## Minimum direct gaps for a set of crystals that contain sulfur

The table below lists the minimum direct gaps of 21 crystals that contain sulfur, as calculated with LAK in VASP. All structures used here had been relaxed beforehand, with r2SCAN. The mean atomic mass is not a result of the calculations but follows directly from the chemical formula.

```
crystal,structure,minimum direct gap (eV),mean atomic mass (u)
Mg3Al2S6,R3,3.97,29.02
MgZnCd2S4,R3m,2.46,55.34
Cd4PbS5,C2/m,2.30,81.71
NbInCS,R3m,0.97,62.95
Ta2S5,C2/m,0.55,74.60
In4TeSe2S,Fmm2,0.40,97.11
SiGeSnS6,Cc,2.63,45.75
ZnCd5Se5S,Cm,1.50,87.86
Pb3SeS2,P-3m1,1.06,127.45
SnSeS,Imma,0.98,76.58
Ag3PS4,Pmn2_1,1.94,60.35
CdZnS2,I-42d,2.40,60.48
PbSO3,P2_1/m,3.94,57.45
Cd5PbSe3S3,Cm,1.93,91.86
PdS,P4_2/m,0.38,69.24
AgSbSeS,R3m,1.11,85.17
ZnHgS2,R3m,1.10,82.52
CdS,P3m1,1.89,72.23
Na4SeS,P4/mmm,3.08,33.83
Sn2Se3S,R-3m,0.96,84.40
ZnSn2Pb3S6,P4mm,0.69,93.06
```

As a rule, though not without exceptions, the minimum direct gap is smaller for those crystals whose mean atomic mass is higher. An exception to this is found in Cd5PbSe3S3 and PdS. The mean atomic mass of Cd5PbSe3S3 is higher (91.86 u against 69.24 u), yet its minimum direct gap is larger, at 1.93 eV compared with 0.38 eV. At one end of the range lies Mg3Al2S6, whose minimum direct gap of 3.97 eV is the largest in the table. At the other end lies PdS, with 0.38 eV.